**Computed volume per atom and density of states near the Fermi level of crystals of space group P4/nmm**

For 13 crystals of space group P4/nmm I ran r2SCAN+SOC calculations in the unnamed code. The table gives the resulting volume per atom and density of states near the Fermi level.

\begin{tabular}{lrr}
\hline
crystal & volume per atom (Å³) & DOS within 0.2 eV of the Fermi level (states/eV per atom) \\
\hline
NbAlC & 13.06 & 0.45 \\
ThCu2Pb2 & 22.08 & 0.29 \\
HfAg & 19.27 & 0.52 \\
ThSbSe & 26.93 & 0.43 \\
ThCu2Si2 & 16.55 & 0.25 \\
TaWGe & 16.36 & 0.62 \\
RuWN & 11.50 & 0.68 \\
Cu2Sn & 15.67 & 0.31 \\
TaSiAs & 16.08 & 0.22 \\
Cu2Sb & 16.16 & 0.27 \\
ThCu2Sn2 & 20.76 & 0.25 \\
NbSiAs & 16.20 & 0.18 \\
ZrAg & 20.00 & 0.54 \\
\hline
\end{tabular}

- The volume per atom is largest for ThSbSe, with 26.93 Å³, and smallest for RuWN, with 11.50 Å³.
- Sorting by density of states near the Fermi level gives no clear order in the volume per atom.
- Mean volume per atom: 21.58 Å³ for the 4 crystals that contain thorium, 16.03 Å³ for the rest.